Table: formation energy, density of states near the Fermi level and mean nearest-neighbour distance of crystals that contain nitrogen

For 11 crystals that contain nitrogen, we calculated the formation energy, density of states near the Fermi level and mean nearest-neighbour distance with BEEF-vdW, using VASP 6.6.1. The results are collected in the following table.

```
crystal           formation energy (eV/atom)  DOS within 0.2 eV of the Fermi level (states/eV per atom)  mean nearest-neighbour distance (Å)
Ti2N (CdI2 type)                       -1.22                                                       1.07                                 2.10
HfMo3N4 (I4/mmm)                       -0.42                                                       0.69                                 2.18
W3N (P6_322)                            0.03                                                       0.54                                 2.11
Ti3CN2 (Immm)                          -1.43                                                       0.38                                 2.13
NbW2CN2 (Cm)                           -0.47                                                       0.32                                 2.19
Zr3CN2 (Immm)                          -1.48                                                       0.30                                 2.31
TaAl2N3O (Immm)                        -0.44                                                       0.28                                 1.87
Hf3CN2 (Immm)                          -1.51                                                       0.26                                 2.28
Zr4C3N (Pm-3m)                         -1.15                                                       0.21                                 2.34
Hf4C3N (Pm-3m)                         -1.23                                                       0.18                                 2.31
Hf3CdN4 (Pm-3m)                        -1.11                                                       0.17                                 2.30
```

In most cases, the crystal with the larger mean nearest-neighbour distance has the lower density of states near the Fermi level. An exception: HfMo3N4 has a mean nearest-neighbour distance of 2.18 Å and TaAl2N3O one of 1.87 Å, so the mean nearest-neighbour distance of HfMo3N4 is larger. Even so, the density of states near the Fermi level of HfMo3N4 (0.69 states/eV per atom) is higher than that of TaAl2N3O (0.28 states/eV per atom). Likewise, Zr3CN2 does not follow the tendency when set beside Hf3CN2. Its mean nearest-neighbour distance (2.31 Å) is larger than that of Hf3CN2 (2.28 Å), while its density of states near the Fermi level (0.30 states/eV per atom) is higher than that of Hf3CN2 (0.26 states/eV per atom). Although HfMo3N4 and NbW2CN2 are close in mean nearest-neighbour distance, at 2.18 Å and 2.19 Å, their density of states near the Fermi level is quite different (0.69 states/eV per atom and 0.32 states/eV per atom). Looking at the mean nearest-neighbour distance column, the values range from 1.87 Å for TaAl2N3O up to 2.34 Å for Zr4C3N.